Calculations with PBE in VASP 6.6.1 give the density of states near the Fermi level and Fermi velocity for the 10 crystals of three elements in the table below. We did not relax the structures with the same method: that step had already been done with r2SCAN. We include the mean atomic mass for reference. It comes from the chemical formula, not from the calculations.

<table>
<tr><th>crystal</th><th>structure</th><th>DOS within 0.2 eV of the Fermi level (states/eV per atom)</th><th>mean atomic mass (u)</th><th>mean Fermi velocity (×10⁵ m/s)</th></tr>
<tr><td>CuRuMo2</td><td>P4mm</td><td>1.0</td><td>89.13</td><td>2.528</td></tr>
<tr><td>Ti2CuRu</td><td>P4mm</td><td>1.0</td><td>65.09</td><td>2.668</td></tr>
<tr><td>TiVC</td><td>R3m</td><td>0.9</td><td>36.94</td><td>2.661</td></tr>
<tr><td>TiNbC</td><td>R3m</td><td>0.8</td><td>50.93</td><td>3.224</td></tr>
<tr><td>TiMoC</td><td>R3m</td><td>0.7</td><td>51.94</td><td>2.563</td></tr>
<tr><td>TiTaN2</td><td>P3m1</td><td>0.7</td><td>64.21</td><td>2.719</td></tr>
<tr><td>Ta2CuRu</td><td>P4mm</td><td>0.5</td><td>131.63</td><td>3.951</td></tr>
<tr><td>NbMoN2</td><td>P-3m1</td><td>0.4</td><td>54.22</td><td>5.931</td></tr>
<tr><td>Zn2TeSe</td><td>R-3m</td><td>0.3</td><td>84.33</td><td>5.746</td></tr>
<tr><td>In2AsN</td><td>R3m</td><td>0.2</td><td>79.64</td><td>3.552</td></tr>
</table>

Of all the crystals in the table, NbMoN2 has the highest Fermi velocity, 5.931 ×10⁵ m/s, and CuRuMo2 the lowest, 2.528 ×10⁵ m/s. On the whole, the density of states near the Fermi level is lower where the Fermi velocity is higher, although this is a tendency and not a strict rule. Ti2CuRu and TiMoC go against this. Although Ti2CuRu has the higher Fermi velocity of the two (2.668 ×10⁵ m/s and 2.563 ×10⁵ m/s), its density of states near the Fermi level of 1.0 states/eV per atom is higher than the 0.7 states/eV per atom of TiMoC.